### Volume per atom, longitudinal speed of sound, formation energy and density in a set of crystals of space group P4/mmm

I calculated the volume per atom, longitudinal speed of sound, formation energy and density of 14 crystals of space group P4/mmm with MACE-MPA-0 in MACE and list the results in the table below.

| crystal | volume per atom (Å³) | longitudinal speed of sound (km/s) | formation energy (eV/atom) | density (g/cm³) |
|---|---|---|---|---|
| LaSnPb2 | 29.59 | 2.9 | -0.4891 | 9.4 |
| CuPbTe2 | 28.95 | 2.9 | 0.0301 | 7.5 |
| InNiCuAg | 15.32 | 3.9 | 0.0343 | 9.3 |
| Ta3Co2Cu | 14.47 | 4.3 | -0.0350 | 13.9 |
| MnFePt6 | 15.11 | 4.5 | -0.2909 | 17.6 |
| ZnNiRu2 | 13.06 | 5.0 | 0.1993 | 10.4 |
| TaAlCo2 | 12.99 | 5.4 | -0.4020 | 10.4 |
| Al2RhMo | 14.02 | 5.9 | -0.5116 | 7.5 |
| Ba3HfNb2O9 | 14.52 | 6.1 | -3.1086 | 7.0 |
| BaCaHf2O6 | 14.33 | 6.2 | -3.4615 | 7.3 |
| Sr2HfRuO6 | 13.46 | 6.3 | -2.7084 | 6.8 |
| CaMgZr2P4 | 19.66 | 6.4 | -0.9855 | 3.9 |
| Al2NiRh | 12.80 | 6.5 | -0.8666 | 7.0 |
| SrAsNO2 | 11.90 | 6.9 | -1.1836 | 5.8 |

As a rule, though not without exceptions, the crystals with a larger volume per atom are those whose longitudinal speed of sound is lower. An exception is found for CaMgZr2P4 and ZnNiRu2: the volume per atom of CaMgZr2P4 is larger (19.66 Å³ against 13.06 Å³), yet its longitudinal speed of sound is higher (6.4 km/s against 5.0 km/s). At the upper end of the volume per atom values lies LaSnPb2 with 29.59 Å³. At the lower end lies SrAsNO2 with 11.90 Å³.